### Basal-plane phonon-limited resistivity at 300 K, lattice parameter c, electron mean free path at 300 K and electron–phonon coupling constant for a set of crystals of space group P-62m that contain ruthenium

The table below lists the calculated basal-plane phonon-limited resistivity at 300 K, lattice parameter c, electron mean free path at 300 K and electron–phonon coupling constant of 6 crystals of space group P-62m that contain ruthenium. All values were obtained with PBEsol in the unnamed code.

| crystal | basal-plane phonon-limited resistivity at 300 K (μΩ cm) | c (Å) | electron mean free path at 300 K (nm) | electron–phonon coupling λ |
|---|---|---|---|---|
| AlRu5 | 53.7 | 4.30 | 1.9 | 0.848 |
| PtRu2 | 25.5 | 4.33 | 3.2 | 0.633 |
| CoRu2 | 31.4 | 4.13 | 3.8 | 0.568 |
| NiRu2 | 27.2 | 4.14 | 3.3 | 0.492 |
| ScRuGe | 897.9 | 3.44 | 4.2 | 0.346 |
| Sc3Al3Ga2Ru | 29.5 | 4.12 | 7.4 | 0.265 |

The lattice parameter c and the electron mean free path at 300 K tend to move in opposite directions: a larger lattice parameter c usually comes with a shorter electron mean free path at 300 K. An exception is found in PtRu2 and AlRu5. The lattice parameter c is 4.33 Å for PtRu2 and 4.30 Å for AlRu5, so PtRu2 has the larger lattice parameter c, while its electron mean free path at 300 K, 3.2 nm, is longer than that of AlRu5, 1.9 nm. At the upper end of the lattice parameter c column stands PtRu2 with 4.33 Å. At the lower end stands ScRuGe with 3.44 Å.